Calculated with PET-MAD-S 1.6 in UPET, the maximum zone-centre phonon frequency without LO shift and elastic constant C13 of 6 crystals that contain nitrogen are set out below. Mean atomic masses are taken from the formulae and do not come from the calculations.

```
crystal	structure	max. phonon at Γ, no LO shift (cm⁻¹)	C13 (GPa)	mean atomic mass (u)
In2PN	P3m1	501.4	55.22	68.66
HfTi2N3	I4/mmm	576.5	96.36	52.71
Nb2VCN2	P3m1	712.8	99.06	46.13
TaNb2N3	R32	560.1	100.44	68.13
YScIn2N4	P3m1	632.0	102.70	52.44
ScGa6InN8	P-42m	703.9	140.14	43.14
```

The highest elastic constant C13 in the table belongs to ScGa6InN8, at 140.14 GPa, and the lowest to In2PN, at 55.22 GPa. There is a general tendency for a higher mean atomic mass to be accompanied by a lower elastic constant C13. The tendency does not hold for TaNb2N3 and HfTi2N3. Here the crystal with the higher mean atomic mass, TaNb2N3 (68.13 u against 52.71 u), has the higher elastic constant C13 (100.44 GPa against 96.36 GPa).